### Results for crystals of space group I4mm that contain germanium: maximum zone-centre phonon frequency without LO shift and Young's modulus

The following table contains calculated values of the maximum zone-centre phonon frequency without LO shift and Young's modulus for 15 crystals of space group I4mm that contain germanium. The calculations were performed in UPET with PET-OMat-S. It should be kept in mind that the mean atomic mass follows from the composition and was not calculated.

```json
[
  {"crystal": "HfTiCu2Ge2", "max. phonon at Γ, no LO shift (cm⁻¹)": 256.48, "mean atomic mass (u)": 83.1, "Young's modulus (GPa)": 176.2},
  {"crystal": "Ni4Pd3SiGe4", "max. phonon at Γ, no LO shift (cm⁻¹)": 316.91, "mean atomic mass (u)": 72.7, "Young's modulus (GPa)": 43.6},
  {"crystal": "TaW2Si3Ge3", "max. phonon at Γ, no LO shift (cm⁻¹)": 393.76, "mean atomic mass (u)": 94.5, "Young's modulus (GPa)": 324.0},
  {"crystal": "MoSiGe", "max. phonon at Γ, no LO shift (cm⁻¹)": 335.80, "mean atomic mass (u)": 65.6, "Young's modulus (GPa)": 333.1},
  {"crystal": "VSiGe", "max. phonon at Γ, no LO shift (cm⁻¹)": 309.54, "mean atomic mass (u)": 50.6, "Young's modulus (GPa)": 249.8},
  {"crystal": "NaRhGe3", "max. phonon at Γ, no LO shift (cm⁻¹)": 227.01, "mean atomic mass (u)": 68.8, "Young's modulus (GPa)": 39.4},
  {"crystal": "SrRhGe3", "max. phonon at Γ, no LO shift (cm⁻¹)": 229.12, "mean atomic mass (u)": 81.7, "Young's modulus (GPa)": 73.6},
  {"crystal": "VW2Si3Ge3", "max. phonon at Γ, no LO shift (cm⁻¹)": 389.22, "mean atomic mass (u)": 80.1, "Young's modulus (GPa)": 320.0},
  {"crystal": "CeCo2GeSn", "max. phonon at Γ, no LO shift (cm⁻¹)": 279.92, "mean atomic mass (u)": 89.9, "Young's modulus (GPa)": 102.9},
  {"crystal": "BaCuGe3", "max. phonon at Γ, no LO shift (cm⁻¹)": 193.58, "mean atomic mass (u)": 83.8, "Young's modulus (GPa)": 73.0},
  {"crystal": "CoW2Si3Ge3", "max. phonon at Γ, no LO shift (cm⁻¹)": 391.06, "mean atomic mass (u)": 81.0, "Young's modulus (GPa)": 189.9},
  {"crystal": "VW2Si5Ge", "max. phonon at Γ, no LO shift (cm⁻¹)": 404.61, "mean atomic mass (u)": 70.2, "Young's modulus (GPa)": 343.6},
  {"crystal": "DyCo2GeSn", "max. phonon at Γ, no LO shift (cm⁻¹)": 291.39, "mean atomic mass (u)": 94.3, "Young's modulus (GPa)": 135.8},
  {"crystal": "NbW2Si3Ge3", "max. phonon at Γ, no LO shift (cm⁻¹)": 392.70, "mean atomic mass (u)": 84.7, "Young's modulus (GPa)": 313.8},
  {"crystal": "MgRhGe3", "max. phonon at Γ, no LO shift (cm⁻¹)": 240.62, "mean atomic mass (u)": 69.0, "Young's modulus (GPa)": 40.4}
]
```

The data indicate that Young's modulus and maximum zone-centre phonon frequency without LO shift tend to increase together. A higher Young's modulus is mostly accompanied by a higher maximum zone-centre phonon frequency without LO shift. This does not hold for HfTiCu2Ge2 and Ni4Pd3SiGe4. The Young's modulus is 176.2 GPa for HfTiCu2Ge2 and 43.6 GPa for Ni4Pd3SiGe4, whereas the maximum zone-centre phonon frequency without LO shift is 256.48 cm⁻¹ for HfTiCu2Ge2 and 316.91 cm⁻¹ for Ni4Pd3SiGe4, so that the maximum zone-centre phonon frequency without LO shift of HfTiCu2Ge2 is lower. Where only one element changes, moving down a group of the periodic table, the Young's modulus does not change in one direction throughout: VW2Si3Ge3 320.0 GPa, NbW2Si3Ge3 313.8 GPa, TaW2Si3Ge3 324.0 GPa.